## A table of mean nearest-neighbour distance and formation energy for crystals of space group P2/m

Below are calculated values of the mean nearest-neighbour distance and formation energy for 10 crystals of space group P2/m, obtained with rev-vdW-DF2 in VASP 6.6.1. The mean atomic mass listed in the table is taken from the formula rather than from the calculations.

| crystal | mean nearest-neighbour distance (Å) | mean atomic mass (u) | formation energy (eV/atom) |
|---|---|---|---|
| ZrSeS | 2.6101 | 67.42 | -1.54 |
| ZrHfTa2Se8 | 2.6241 | 105.28 | -1.05 |
| ZrPtSe4 | 2.5934 | 100.36 | -0.78 |
| NiPtO4 | 1.9259 | 52.96 | -0.71 |
| TaPt2SnS8 | 2.4449 | 78.86 | -0.58 |
| PtSnS4 | 2.4388 | 73.67 | -0.52 |
| TaPt2SnSe8 | 2.5814 | 110.13 | -0.40 |
| TiSnTe4 | 2.8087 | 112.83 | -0.38 |
| MoSnSe4 | 2.5804 | 88.42 | -0.33 |
| Sb4Te3Se3 | 2.9022 | 110.68 | -0.19 |

- Sb4Te3Se3 stands out with the largest mean nearest-neighbour distance, 2.9022 Å, whereas the smallest value, 1.9259 Å, is found for NiPtO4.
- The mean nearest-neighbour distance tends to follow the mean atomic mass, being larger for most crystals whose mean atomic mass is higher.
- MoSnSe4 and ZrSeS go against this tendency: with a mean atomic mass of 88.42 u, MoSnSe4 exceeds ZrSeS (67.42 u) in this respect, yet its mean nearest-neighbour distance, 2.5804 Å, is smaller than that of ZrSeS, 2.6101 Å.

Calculations of this kind leave open whether every crystal here can be made, and some of them exist only on paper.